Point defects in crystals that contain selenium, calculated density of states near the Fermi level, outward shift of the neighbours and maximum shift of a host atom

In the table, 7 point defects in crystals that contain selenium are given with their density of states near the Fermi level, outward shift of the neighbours and maximum shift of a host atom, which were obtained from optB88-vdW calculations in CP2K.

| crystal | crystal structure | defect | DOS within 0.4 eV of the Fermi level (states/eV per atom) | mean outward shift of neighbours (Å) | max. shift of a host atom (Å) |
|---|---|---|---|---|---|
| TaMoSe2S2 | P-6m2 | Se vacancy, cell of 23 atoms | 0.48 | −0.055 | 0.1 |
| NbW2MoSe8 | P-6m2 | Se-on-W antisite, cell of 36 atoms | 0.32 | 0.157 | 0.2 |
| TaWSe3S | P3m1 | Se-on-S antisite, cell of 24 atoms | 0.36 | 0.035 | 0.0 |
| Zr2HfTaSe8 | P2/m | Zr vacancy (site 1 of 2), cell of 23 atoms | 0.58 | −0.023 | 0.2 |
| HfTaSe4 | P-3m1 | Hf-on-Ta antisite, cell of 24 atoms | 0.33 | 0.036 | 0.0 |
| Pt3Se4S2 | P3m1 | S vacancy (site 1 of 2), cell of 35 atoms | 0.26 | 0.076 | 0.2 |
| NbWTeSe3 | P3m1 | W vacancy, cell of 23 atoms | 0.64 | 0.022 | 0.3 |

The density of states near the Fermi level of the W vacancy in NbWTeSe3, 0.64 states/eV per atom, is the highest value in the table. At the other end, 0.26 states/eV per atom is obtained for the S vacancy in Pt3Se4S2. When the crystals are compared by outward shift of the neighbours, those with the larger values are mostly found to have a lower density of states near the Fermi level. The W vacancy in NbWTeSe3 and the Se vacancy in TaMoSe2S2 go against this. Although the outward shift of the neighbours of the W vacancy in NbWTeSe3 (0.022 Å) is larger than that of the Se vacancy in TaMoSe2S2 (−0.055 Å), a higher density of states near the Fermi level is obtained for the W vacancy in NbWTeSe3: 0.64 states/eV per atom against 0.48 states/eV per atom.